Crystals that contain silicon: band gaps

The table lists the band gaps of 7 crystals that contain silicon, calculated with HSE06 in the unnamed code. The crystal structures were relaxed beforehand with r2SCAN+rVV10. Unlike the other columns, the mean atomic mass follows directly from the formula.

| crystal | band gap (eV) | mean atomic mass (u) |
|---|---|---|
| SiHCl2 (P2_1/c) | 5.78 | 25 |
| SiPS3 (Pc) | 2.44 | 31 |
| PdSiS3 (C2/m) | 2.34 | 46 |
| Pd2SiGeS6 (Cm) | 2.32 | 51 |
| Si2Te (Cmcm) | 0.00 | 61 |
| AlSiTe3 (P-31m) | 1.69 | 88 |
| SiTe2 (CdI2 type) | 0.00 | 94 |

In most cases, the band gap is smaller where the mean atomic mass is higher. AlSiTe3 runs against this: its mean atomic mass is higher than that of Si2Te (88 u against 61 u), yet its band gap is larger (1.69 eV against 0.00 eV).